Listed here are elastic constant C44 and shear modulus for 11 crystals that contain scandium. The values were obtained from calculations with PET-OMat-S in UPET. Unlike the other columns, the mean atomic mass follows from the formula alone.

```
crystal,structure,mean atomic mass (u),C44 (GPa),shear modulus (GPa)
ScInS2,P6_3/mmc,56,20.59,26.0
YSc2N3,P-3m1,37,132.03,134.0
Sc2Ni2SnTe,R3m,76,61.52,59.4
ScBi,rock salt,127,16.16,26.0
ScVPb2O6,P4/mmm,61,25.58,51.9
ScTaFe3Pt3,P-4m2,122,88.87,64.7
ScZn2,I4_1/amd,59,32.53,22.4
La3ScAl2O9,P4/mmm,44,19.84,56.8
ScAl2N3,I-4m2,23,87.46,77.2
Sc4Te,P-42_1c,61,29.44,31.0
Sc2TiS4Cl2,I4/mmm,37,10.70,21.8
```

The highest elastic constant C44 in the table is found for YSc2N3 (132.03 GPa), the lowest for Sc2TiS4Cl2 (10.70 GPa). Where the elastic constant C44 is higher, the shear modulus is usually higher too. One exception is given by ScZn2 and La3ScAl2O9, with values of elastic constant C44 of 32.53 GPa and 19.84 GPa and values of shear modulus of 22.4 GPa and 56.8 GPa. Here the crystal with the higher elastic constant C44, ScZn2, has the lower shear modulus.

The synthesis of all of these crystals is not shown to be possible by such calculations. Some exist only on paper.